Films with (001) faces, work function and density of states near the Fermi level

For 6 films with (001) faces, we calculated the work function and density of states near the Fermi level with PBE, using CP2K. The results are collected in the following table. All calculations start from structures relaxed beforehand with PBEsol.

<table>
<tr><th>crystal</th><th>crystal structure</th><th>film</th><th>work function (eV)</th><th>DOS within 0.2 eV of the Fermi level (states/eV per atom)</th></tr>
<tr><td>Ta2Nb2Mo2C3(001)</td><td>C2/m</td><td>14.0 Å</td><td>4.6</td><td>0.510</td></tr>
<tr><td>WSi2(001)</td><td>I4/mmm</td><td>11.7 Å</td><td>4.6</td><td>0.493</td></tr>
<tr><td>TiAl2(001)</td><td>I4_1/amd</td><td>18.1 Å</td><td>4.4</td><td>0.433</td></tr>
<tr><td>HfTa2Si6(001)</td><td>C222</td><td>19.9 Å</td><td>4.3</td><td>0.388</td></tr>
<tr><td>MgPb(001)</td><td>Pmma</td><td>16.0 Å</td><td>4.0</td><td>0.460</td></tr>
<tr><td>Zr2HfN3(001)</td><td>I4/mmm</td><td>6.8 Å</td><td>2.1</td><td>0.305</td></tr>
</table>

On the whole, a larger work function tends to come with a higher density of states near the Fermi level. An exception: TiAl2(001) has a work function of 4.4 eV and MgPb(001) one of 4.0 eV, so the work function of TiAl2(001) is larger. Even so, the density of states near the Fermi level of TiAl2(001) (0.433 states/eV per atom) is lower than that of MgPb(001) (0.460 states/eV per atom).